We calculated the work function and mean nearest-neighbour distance of 6 films that contain tin with PBEsol in the unnamed plane-wave code. The results are collected in the table below.

| crystal | crystal structure | film | work function (eV) | mean nearest-neighbour distance (Å) |
|---|---|---|---|---|
| Pd3Sn(311) | Cu3Au type | 3.6 Å | 4.822 | 2.680 |
| InSn(010) | C2/m | 6.7 Å | 4.048 | 3.132 |
| CoSn2(101) | I4/mcm | 6.1 Å | 4.333 | 2.572 |
| Rh2Sn(010) | Pnma | 6.3 Å | 4.681 | 2.619 |
| Sn4S5(001) | I4/m | 5.5 Å | 4.636 | 2.581 |
| Cu3Sn2Bi(10-10) | – | 11 Å, Bi at the surface | 4.205 | 2.563 |

Among these crystals, the mean nearest-neighbour distance ranges from 2.563 Å for Cu3Sn2Bi(10-10) to 3.132 Å for InSn(010). The work function does not follow the mean nearest-neighbour distance in any clear way for these crystals.